## Calculated minimum direct gap and electron affinity for sheets that contain germanium

Calculated quantities: minimum direct gap and electron affinity. Set: 10 sheets that contain germanium. Method: PBE+D3(BJ). Program: GPAW.

\begin{tabular}{lrrr}
\hline
crystal & form & minimum direct gap (eV) & electron affinity (eV) \\
\hline
NaGeI3 & single layer & 2.893 & 3.2 \\
CdGeI4 & single layer & 2.453 & 3.9 \\
GeAsSe & 2 layers & 1.727 & 3.9 \\
SiGe2P3 & single layer & 1.784 & 3.9 \\
GeP & 3 layers & 0.799 & 4.2 \\
GePbAs2 & 2 layers & 0.386 & 4.5 \\
GeSn3Se8 & 2 layers & 0.401 & 5.5 \\
ZnGeBr6 & 2 layers & 1.414 & 5.5 \\
GeSnSe2S2 & 3 layers & 0.351 & 5.5 \\
Ge2CO2 & 5 layers & 1.434 & 6.0 \\
\hline
\end{tabular}

Crystals with a larger electron affinity mostly have a smaller minimum direct gap. The tendency does not hold for Ge2CO2 compared with GePbAs2. Although the electron affinity of Ge2CO2 is larger (6.0 eV against 4.5 eV), its minimum direct gap, 1.434 eV, is larger than the 0.386 eV of GePbAs2.